## Calculated values: gap between filled and empty levels and maximum atomic spin moment of point defects in crystals that contain manganese

This table covers 10 point defects in crystals that contain manganese. Their gap between filled and empty levels and maximum atomic spin moment were obtained from calculations with r2SCAN in VASP. The geometries used here come from an earlier relaxation with PBEsol.

| crystal | crystal structure | defect | gap between filled and empty levels (eV) | max. spin moment of an atom (μB) |
|---|---|---|---|---|
| Li2MgMn3O8 | R-3m | Li vacancy, cell of 27 atoms | 0.00 | 2.854 |
| NaMnAs | P4/nmm | Na-on-As antisite, cell of 24 atoms | 0.08 | 3.903 |
| K2MnS2 | Ibam | 25% Ba | 0.31 | 3.961 |
| Na14Mn2O9 | P-3 | P-doped, cell of 25 atoms | 0.00 | 4.011 |
| BaLa2MnS5 | I4/mcm | Zr-doped, cell of 36 atoms | 0.10 | 4.088 |
| Cs2Mn3S4 | Ibam | 16.7% Fe | 0.27 | 4.379 |
| TiMnO3 | R3c | Bi-doped, cell of 40 atoms | 0.00 | 4.387 |
| MnO | R-3m | Ag-doped, −3.6% biaxial strain in the (0001) plane, cell of 28 atoms | 0.00 | 4.435 |
| Cs2MnCl4 | I4/mmm | Mn interstitial, cell of 29 atoms | 0.07 | 4.458 |
| Mn3NiF8 | P2/m | Ni-on-Mn antisite (site 2 of 2), cell of 24 atoms | 1.81 | 4.605 |

The table shows no clear relation between the maximum atomic spin moment and the gap between filled and empty levels.